## Calculated minimum direct gap and formation energy for crystals of three elements

Here are 8 crystals of three elements. The columns show minimum direct gap and formation energy. These are calculated values. The method is PBEsol, and the program is the unnamed code.

| crystal | minimum direct gap (eV) | formation energy (eV/atom) |
|---|---|---|
| Zr3HfO8 (Pm-3m) | 3.3 | -3.4805 |
| ScCrO3 (R3c) | 1.5 | -2.7836 |
| Ba2SrO3 (Cmcm) | 2.6 | -2.6265 |
| LiCuO (I4/mmm) | 1.7 | -1.2018 |
| Sc4In3N7 (C2/m) | 0.9 | -1.0812 |
| GaAlN2 (R-3m) | 2.8 | -0.7399 |
| Cd4Se3S (Cm) | 0.6 | -0.5826 |
| Cd4HgS5 (I-4) | 0.7 | -0.5535 |

Zr3HfO8 has the largest minimum direct gap in the table, at 3.3 eV. Cd4Se3S has the smallest, at 0.6 eV. Compare the minimum direct gap with the formation energy. Crystals with a larger minimum direct gap mostly have a lower formation energy. This is a tendency, not a rule. An exception is GaAlN2 compared with ScCrO3. Its minimum direct gap is larger: 2.8 eV versus 1.5 eV. Its formation energy is higher: -0.7399 eV/atom versus -2.7836 eV/atom. The mean minimum direct gap is 2.3 eV for the 4 crystals that contain oxygen. It is 1.2 eV for the remaining ones.